The table lists the band gap and density of 10 crystals of space group C2, as calculated with PBE in CP2K 2026.2.

| crystal | band gap (eV) | density (g/cm³) |
|---|---|---|
| Si3C2O10 | 5.7 | 1.938 |
| TiGe2O6 | 3.9 | 3.370 |
| HfTi2O6 | 3.7 | 3.225 |
| CdGe2SnO7 | 1.5 | 5.445 |
| NaCrP2S7 | 1.3 | 2.260 |
| MgZn5O6 | 1.0 | 4.964 |
| ScTaGe2Pb2 | 0.0 | 10.075 |
| Cu3Au7 | 0.0 | 15.891 |
| Ti2AlSi2Ge | 0.0 | 4.555 |
| Hf2Si3Ge | 0.0 | 8.543 |

Among the listed crystals, the density is highest for Cu3Au7, at 15.891 g/cm³, and lowest for Si3C2O10, at 1.938 g/cm³. When the crystals are compared by density, those with the higher values are mostly found to have a smaller band gap. An exception is found for TiGe2O6 and NaCrP2S7: the density of TiGe2O6 is higher (3.370 g/cm³ against 2.260 g/cm³), yet its band gap is larger (3.9 eV against 1.3 eV). A further exception is seen for CdGe2SnO7 and Ti2AlSi2Ge, where CdGe2SnO7 has the higher density (5.445 g/cm³ vs. 4.555 g/cm³) while its band gap, 1.5 eV, is larger than that of Ti2AlSi2Ge, 0.0 eV. Averaged over the 5 crystals that contain oxygen, the density is 3.788 g/cm³. For the remaining crystals, the average is 8.265 g/cm³.